**Table of work function and surface energy for films with (001) faces that contain germanium**

The table below lists the work function and surface energy of 11 films with (001) faces that contain germanium, as calculated with PBE in VASP 6.6.1.

| crystal | crystal structure | film | work function (eV) | surface energy (J/m²) |
|---|---|---|---|---|
| WGe2(001) | I4/mmm | 16.6 Å | 4.5 | 1.49 |
| CrMoSiGe(001) | P2_1 | 9.7 Å | 4.2 | 2.22 |
| TiGe2(001) | Fddd | 13.2 Å | 4.1 | 1.49 |
| TiSiGe(001) | C2/c | 4.4 Å | 3.9 | 1.52 |
| RhGe(001) | Pnma | 9.7 Å | 4.5 | 1.48 |
| Ni2SiGe(001) | P2_1/m | 11.5 Å | 4.4 | 1.34 |
| NiGe(001) | Pnma | 5.8 Å | 4.4 | 1.29 |
| Ni2Ge(001) | Pnma | 10.9 Å | 4.5 | 1.53 |
| WSiGe(001) | C2/m | 6.1 Å | 4.8 | 1.36 |
| Ni3Si2Ge(001) | Pmmn | 14.3 Å | 4.1 | 1.27 |
| TiTa2Si4Ge2(001) | C222 | 13.4 Å | 4.2 | 2.41 |

No clear connection between the work function and the surface energy can be seen among these crystals. Separating the 4 crystals that contain nickel from the others gives mean surface energies of 1.36 J/m² and 1.71 J/m², respectively.